Results for crystals that contain oxygen: minimum direct gaps

In this table you will find 12 crystals that contain oxygen. I computed their minimum direct gaps with HSEsol, running the unnamed code. The crystal structures had been relaxed beforehand with a different method, PBE. One column differs from the others: the mean atomic mass is given by the formula, not by the calculations.

```
crystal            minimum direct gap (eV)  mean atomic mass (u)
MgGeO3 (R-3)                          5.47                 28.99
YAlO3 (R32)                           5.80                 32.78
K4VSbO6 (P3)                          2.85                 35.42
BaSc2TiO6 (R32)                       3.54                 37.11
Zr3GeO8 (C222)                        5.20                 39.52
SnSeO5 (Pnma)                         1.14                 39.67
HfSi2SnO8 (Cmmm)                      4.27                 40.11
Ga3InO6 (Cm)                          2.91                 42.00
LaLuAl2O6 (I-42m)                     5.31                 46.38
Y2TaAsO8 (Cm)                         4.76                 46.81
ZrTi2Pb3O9 (Cmm2)                     4.26                 63.50
BaSrO2 (R-3m)                         3.95                 64.24
```

If we sort the table by minimum direct gap, SnSeO5 comes at one end with 1.14 eV and YAlO3 at the other with 5.80 eV. A plot of minimum direct gap against mean atomic mass for these crystals would show no clear trend. With 39.52 u and 39.67 u, Zr3GeO8 and SnSeO5 are almost equal in mean atomic mass. Their minimum direct gap, however, is 5.20 eV and 1.14 eV.